## Crystals that contain gallium compared by band gaps

VASP 6.6.1 calculations with PBE+D3 gave the band gaps of the 10 crystals that contain gallium in the table. Relaxation of the structures had been done earlier, with PBE. The mean atomic mass is not a calculated result but follows from the formula.

<table>
<tr><th>crystal</th><th>structure</th><th>band gap (eV)</th><th>mean atomic mass (u)</th></tr>
<tr><td>Ga2O3</td><td>R-3</td><td>2.408</td><td>37.49</td></tr>
<tr><td>Ga3InO6</td><td>R3</td><td>1.867</td><td>42.00</td></tr>
<tr><td>Ga2S3</td><td>Cc</td><td>1.588</td><td>47.13</td></tr>
<tr><td>GaInO3</td><td>R3c</td><td>1.478</td><td>46.51</td></tr>
<tr><td>AlGaIn2Se6</td><td>Cm</td><td>0.509</td><td>80.02</td></tr>
<tr><td>GaInSbAs</td><td>Pm</td><td>0.000</td><td>95.31</td></tr>
<tr><td>Ga6Sb3As2P</td><td>P31m</td><td>0.000</td><td>80.37</td></tr>
<tr><td>Li2AlGaGe2</td><td>F-43m</td><td>0.000</td><td>42.64</td></tr>
<tr><td>GaCuS2</td><td>Pmn2_1</td><td>0.000</td><td>49.35</td></tr>
<tr><td>GaCuSe2</td><td>I-42d</td><td>0.000</td><td>72.80</td></tr>
</table>

A higher mean atomic mass generally goes with a smaller band gap here, though not in every case. Not every pair fits. Although the mean atomic mass of AlGaIn2Se6 is higher than that of Li2AlGaGe2 (80.02 u, 42.64 u), its band gap, 0.509 eV, is larger than the 0.000 eV of Li2AlGaGe2.